## Results for selenium vacancies: defect formation energy and maximum gap near the Fermi level

This table collects calculated defect formation energy and maximum gap near the Fermi level for 7 selenium vacancies, obtained with PBEsol in GPAW 26.7.0.

```
crystal,crystal structure,defect,defect formation energy (eV),max. gap near the Fermi level (eV)
InBiSe3,–,"Se vacancy (next to 2 Bi and 1 In), sheet, cell of 19 atoms",1.486,0.31
BiSbTeSe2,–,"Se vacancy (next to 2 Bi and 1 Sb), sheet, cell of 19 atoms",1.350,0.39
Zn2SeS,R3m,"Se vacancy (site 1 of 2), cell of 31 atoms",3.484,1.41
Cd2SeS,P-4m2,"Se vacancy, cell of 31 atoms",2.818,1.45
K2Se,I4/mmm,"Se vacancy, +1.5% biaxial strain in the (001) plane, cell of 23 atoms",0.521,1.41
SrSe,I4/mmm,"Se vacancy, +3% biaxial strain in the (001) plane, cell of 31 atoms",0.448,1.73
CdSe2,Pa-3,"Se vacancy, cell of 23 atoms",0.845,0.61
```

In this table, defect formation energy and maximum gap near the Fermi level show no clear relation. Of all entries, the Se vacancy in SrSe has the largest maximum gap near the Fermi level, 1.73 eV, and the Se vacancy in InBiSe3 the smallest, 0.31 eV.

The energies listed are for neutral defects, where atoms are exchanged with the pure elements.